For 10 crystals that contain arsenic we calculated the Fermi velocity, formation energy and density of states near the Fermi level with LDA, using VASP 6.6.1, and collected the results in the table below. The mean atomic mass comes straight from the formula. It is not an output of the calculations.

```
crystal                mean atomic mass (u)  mean Fermi velocity (×10⁵ m/s)  formation energy (eV/atom)  DOS within 0.2 eV of the Fermi level (states/eV per atom)
ErAs (rock salt)                      121.1                           0.536                       -1.35                                                      5.822
TbAs (rock salt)                      116.9                           0.363                       -1.50                                                      4.504
MgHfAs2 (R-3m)                         88.2                           6.472                       -0.79                                                      0.197
NbMoAs2 (Imm2)                         84.7                           4.209                       -0.53                                                      0.487
InBSbAs (R3m)                          80.6                           8.927                        0.15                                                      0.366
Ru2AsS (Pmm2)                          77.3                           3.605                       -0.09                                                      0.509
CuGeAs (half-Heusler)                  70.4                           5.273                        0.09                                                      0.222
AlBSbAs (R3m)                          58.6                           9.001                        0.26                                                      0.342
FeSiAs (half-Heusler)                  53.0                           3.885                       -0.24                                                      0.677
BAs (rock salt)                        42.9                          12.144                        0.83                                                      0.384
```

Start with the extremes. BAs has the highest Fermi velocity in the table, at 12.144 ×10⁵ m/s. TbAs has the lowest, at 0.363 ×10⁵ m/s. The formation energy and the Fermi velocity tend to rise together in this table. A crystal with a higher formation energy will most often have a higher Fermi velocity. A few may break the pattern. The trend does not hold for every pair. Compare Ru2AsS with MgHfAs2. The formation energy of Ru2AsS is -0.09 eV/atom, that of MgHfAs2 is -0.79 eV/atom. But the Fermi velocity of Ru2AsS is lower, at 3.605 ×10⁵ m/s against 6.472 ×10⁵ m/s.